**Calculated band gap and effective electron mass for crystals that contain scandium**

The table lists band gap and effective electron mass for 14 crystals that contain scandium, calculated at the PBE level with CP2K 2026.2. All crystal structures are those relaxed with LDA before the present runs.

| crystal | structure | band gap (eV) | electron mass (mₑ) |
|---|---|---|---|
| Sc3GaIn2N6 | C2/m | 0.623 | 0.24 |
| ScTaGe2O6 | Fm-3m | 1.761 | 0.28 |
| Sc4GaN5 | R-3m | 0.321 | 0.30 |
| Sc3In2N5 | Immm | 0.987 | 0.30 |
| ScInO3 | P6_3/mmc | 2.574 | 0.31 |
| LaScAlInO6 | R3 | 3.016 | 0.45 |
| Sc5GaN6 | P-62m | 0.786 | 0.45 |
| ScInCu2O4 | C2/m | 1.139 | 0.51 |
| Sr2ScNbO6 | Amm2 | 1.522 | 0.94 |
| Sc2CdS4 | Ama2 | 1.815 | 1.18 |
| LaScO3 | C2/m | 3.268 | 1.26 |
| La2YScO6 | Cm | 3.534 | 1.48 |
| Sc2TaNbO8 | P2 | 3.931 | 1.95 |
| La3ScO6 | Cm | 3.619 | 2.23 |

A larger effective electron mass generally goes with a larger band gap across these crystals. The tendency does not hold for Sc5GaN6 and ScTaGe2O6. With a larger effective electron mass (0.45 mₑ against 0.28 mₑ), Sc5GaN6 still has a smaller band gap (0.786 eV against 1.761 eV). The mean band gap is 0.679 eV for the 4 crystals that contain nitrogen and 2.618 eV for all others.